We look at 8 crystals of space group P3m1 in this table. The columns hold the Fermi velocity and net spin moment per atom. Every value was calculated with SIESTA using vdW-DF-cx. Before these calculations, each structure was relaxed with PBEsol.

| crystal | mean Fermi velocity (×10⁵ m/s) | net moment per atom (μB) |
|---|---|---|
| Co2RhRu | 3.6 | 0.7 |
| CrFeTeSe | 3.1 | 1.0 |
| NiAg | 2.4 | 0.3 |
| Co2NiRh | 2.7 | 1.1 |
| Co2RhMo | 3.2 | 0.6 |
| CoAg | 4.6 | 0.8 |
| Co2RhIr | 3.5 | 0.8 |
| CoNiRu | 3.0 | 0.5 |

Now compare Fermi velocity and net spin moment per atom. In this table there is no clear relation between them. For Co2NiRh the net spin moment per atom is 1.1 μB. No crystal in the table goes above that. For NiAg it is 0.3 μB, and none goes below.